A comparison of Young's modulus, mean nearest-neighbour distance and elastic constant C13 among crystals of space group P3m1

The table below lists the Young's modulus, mean nearest-neighbour distance and elastic constant C13 of 15 crystals of space group P3m1, all calculated with PET-OMAD-S in UPET 0.3.1.

\begin{tabular}{lrrr}
\hline
crystal & Young's modulus (GPa) & mean nearest-neighbour distance (Å) & C13 (GPa) \\
\hline
Ta2V3MoC6 & 424.7 & 2.116 & 212 \\
Nb2MoCN2 & 175.8 & 2.155 & 230 \\
NbSi3C4 & 174.4 & 1.925 & 110 \\
GeSn & 59.4 & 2.624 & 29 \\
Zr3Ta2MoC6 & 404.5 & 2.243 & 171 \\
GeSn2C & 82.4 & 2.321 & 52 \\
MgCdSe2 & 34.7 & 2.592 & 35 \\
AlGa5PN5 & 205.4 & 1.965 & 85 \\
Be3Cd3Se2S4 & 66.0 & 2.257 & 45 \\
AlGa2AsP2 & 104.6 & 2.372 & 38 \\
ZrHfNbN3 & 357.1 & 2.218 & 203 \\
Hg2SeS & 37.8 & 2.570 & 39 \\
ZnSiAsP & 99.5 & 2.283 & 27 \\
LuInN2 & 110.5 & 2.164 & 94 \\
GaInAs2 & 75.4 & 2.505 & 30 \\
\hline
\end{tabular}

Of the crystals listed, Nb2MoCN2 has the highest elastic constant C13 (230 GPa), while the lowest elastic constant C13 belongs to ZnSiAsP (27 GPa). In these crystals, a higher Young's modulus generally goes along with a higher elastic constant C13. A counterexample is provided by ZnSiAsP, whose Young's modulus of 99.5 GPa is higher than the 37.8 GPa of Hg2SeS, while its elastic constant C13 of 27 GPa is lower than that of Hg2SeS, which is 39 GPa. The Young's modulus is nearly identical for Nb2MoCN2 and NbSi3C4, at 175.8 GPa and 174.4 GPa, but their elastic constant C13 differs markedly, being 230 GPa and 110 GPa respectively.